In this table you will find 13 crystals of space group R3. I computed their lattice parameter a and density with SevenNet-l3i5+D3(BJ), running SevenNet 0.13.0.

\begin{tabular}{lrr}
\hline
crystal & a (Å) & density (g/cm³) \\
\hline
Y3ScO6 & 5.69 & 4.894 \\
ScAlGa2O6 & 5.06 & 5.134 \\
Sc2GaInO6 & 5.32 & 5.304 \\
ScAlIn2O6 & 5.30 & 5.803 \\
BaSrLaRuO6 & 6.09 & 6.056 \\
AlGaIn2O6 & 5.24 & 6.490 \\
Ga3InO6 & 5.17 & 6.565 \\
In3SbO6 & 5.67 & 6.925 \\
HfZn2SiO6 & 5.09 & 7.139 \\
HfZn2GeO6 & 5.18 & 7.436 \\
HfZn2SnO6 & 5.32 & 7.498 \\
HfZn2PbO6 & 5.39 & 8.419 \\
AlGaBi2O6 & 5.45 & 8.790 \\
\hline
\end{tabular}

Knowing the lattice parameter a of a crystal in this table tells us little about its density. If I average the density over the 4 crystals that contain scandium, I get 5.284 g/cm³. For the rest the mean is 7.258 g/cm³. Down the group, the density goes up without a break: HfZn2SiO6 7.139 g/cm³, HfZn2GeO6 7.436 g/cm³, HfZn2SnO6 7.498 g/cm³, HfZn2PbO6 8.419 g/cm³. A near match in lattice parameter a, 5.06 Å for ScAlGa2O6 and 5.09 Å for HfZn2SiO6, does not carry over to the density, which is 5.134 g/cm³ and 7.139 g/cm³.